# Table of elastic constant C44, mean nearest-neighbour distance and shear modulus for crystals of three elements

The table lists the elastic constant C44, mean nearest-neighbour distance and shear modulus of 9 crystals of three elements, calculated with PBE in VASP 6.6.1.

| crystal | C44 (GPa) | mean nearest-neighbour distance (Å) | shear modulus (GPa) |
|---|---|---|---|
| Rb2PtSi2 (P-3m1) | 0.7 | 2.73 | 8.2 |
| CsRbAu2 (Heusler) | 5.7 | 3.72 | 6.1 |
| InH2F (P4/mmm) | 11.0 | 1.97 | 26.5 |
| BaAg2Se2 (I4/mmm) | 12.5 | 2.92 | 17.8 |
| ZnHgS2 (R3m) | 20.1 | 2.42 | 21.8 |
| GaH2F (P4/mmm) | 22.7 | 1.79 | 41.1 |
| Bi2TeO2 (I4/mmm) | 23.5 | 2.58 | 32.0 |
| Mg2TeS (P4/mmm) | 36.0 | 2.81 | 37.3 |
| CdAs2O6 (P-31m) | 36.0 | 1.92 | 58.6 |

A higher shear modulus is, for the most part, accompanied by a smaller mean nearest-neighbour distance. Mg2TeS and ZnHgS2 depart from this pattern. The shear modulus is higher for Mg2TeS (37.3 GPa) than for ZnHgS2 (21.8 GPa), yet the mean nearest-neighbour distance of Mg2TeS, at 2.81 Å, is larger than the 2.42 Å found for ZnHgS2.